The table below lists the density of states near the Fermi level, distance to the site's neighbours and change in volume per atom of 9 point defects in crystals that contain silicon, all calculated with LDA in CP2K.

| crystal | crystal structure | defect | DOS within 0.4 eV of the Fermi level (states/eV per atom) | mean distance to neighbours (Å) | change in volume (%) |
|---|---|---|---|---|---|
| Ti2SiGe | Pmma | 25% Sb | 0.72 | 2.691 | 3.73 |
| VSiC2 | P3m1 | 25% Bi | 0.27 | 2.421 | 13.15 |
| CoNi3Si8 | Cmmm | 6.25% Ge | 0.21 | 2.531 | 1.08 |
| Si3C2 | R3m | 25% B | 0.21 | 1.598 | 3.53 |
| Si7Ge3C4 | R3m | 8.33% P | 0.21 | 2.265 | 3.99 |
| Si3Sn2Pb3 | P3m1 | 16.7% P | 0.19 | 2.582 | 0.62 |
| SiGeSn2 | P3m1 | Sb-doped, cell of 32 atoms | 0.18 | 2.788 | 2.11 |
| Si3Ge3SnC | Pm | 8.33% As | 0.15 | 2.450 | 0.36 |
| Si4Ge5Sn | R3m | Ga-doped, cell of 40 atoms | 0.09 | 2.397 | 0.25 |

On the whole, a larger change in volume per atom goes with a higher density of states near the Fermi level in this table. An exception to the tendency is found in VSiC2 with 25% Bi and Ti2SiGe with 25% Sb, where the change in volume per atom is larger for VSiC2 with 25% Bi (13.15 % versus 3.73 %) while the density of states near the Fermi level of VSiC2 with 25% Bi is lower (0.27 states/eV per atom versus 0.72 states/eV per atom). Among these crystals, the highest density of states near the Fermi level belongs to Ti2SiGe with 25% Sb (0.72 states/eV per atom) and the lowest density of states near the Fermi level to Ga-doped Si4Ge5Sn (0.09 states/eV per atom). Averaged over the 4 crystals that contain tin, the density of states near the Fermi level is 0.15 states/eV per atom. For the remaining crystals the mean is 0.32 states/eV per atom.